## Volume per atom and maximum atomic spin moment of crystals that contain manganese

For 12 crystals that contain manganese, we worked out the volume per atom and maximum atomic spin moment. The method was PBEsol, and the program was VASP. The table shows the values.

```
crystal             volume per atom (Å³)  max. spin moment of an atom (μB)
MnFe2Ni9 (Cmmm)                   10.685                             3.225
MnFeNi2 (P4/mmm)                  10.707                             2.312
MnNi3 (Cu3Au type)                10.760                             3.059
Mn2Fe3Co3 (R-3m)                  10.963                             2.530
MnNi6Pt (Pmm2)                    11.298                             3.291
Mn3AgN (P-4m2)                    11.590                             2.895
VMnSi2 (P2_1)                     12.017                             0.692
Ta2Mn2O7 (Fd-3m)                  12.146                             4.532
Mn2NiCuSb2 (P-4m2)                17.189                             3.811
MnGeS2 (P4/mmm)                   17.295                             4.093
MnAgPtPb (P-42m)                  17.813                             3.878
MnZnSe2 (P3m1)                    23.530                             4.280
```

The maximum atomic spin moment and the volume per atom tend to rise together. A crystal with a larger maximum atomic spin moment usually has a larger volume per atom too. MnFe2Ni9 and VMnSi2 go against this trend. The maximum atomic spin moment of MnFe2Ni9 is larger (3.225 μB against 0.692 μB). But its volume per atom is smaller (10.685 Å³ against 12.017 Å³). The largest maximum atomic spin moment belongs to Ta2Mn2O7, with 4.532 μB. The smallest maximum atomic spin moment belongs to VMnSi2, with 0.692 μB.